## Crystals of space group I-4m2 compared by band gaps

I ran r2SCAN calculations in VASP 6.6.1 for 12 crystals of space group I-4m2, and the table collects the resulting band gaps. The atomic positions and cells had been relaxed with LDA before I ran these calculations. I include the mean atomic mass for reference. It depends only on the formula.

```
crystal,mean atomic mass (u),band gap (eV)
Hf2SiSnO8,52.6,4.3
ZrGeO4,38.0,3.9
TaNbIn2O8,52.6,2.9
TiSnO4,38.4,2.9
TaAlO4,45.3,2.8
ZnCd6S7,68.9,1.8
YSc2AlN4,32.7,0.8
MnO,35.5,0.3
Sc2GeTe2S2,68.8,0.2
MoGeO4,38.8,0.0
TiWO4,49.3,0.0
GeSb2Se4,90.3,0.0
```

There is no obvious pattern connecting the mean atomic mass with the band gap in this set. With a mean atomic mass of 38.4 u for TiSnO4 and 38.8 u for MoGeO4, the two are nearly alike in that respect. Their band gaps, 2.9 eV and 0.0 eV, are not. On average, the band gap is 2.1 eV for the 8 crystals that contain oxygen and 0.7 eV for the rest.

Whether each of these crystals can be made is not something these calculations reveal, and some of them are known only on paper.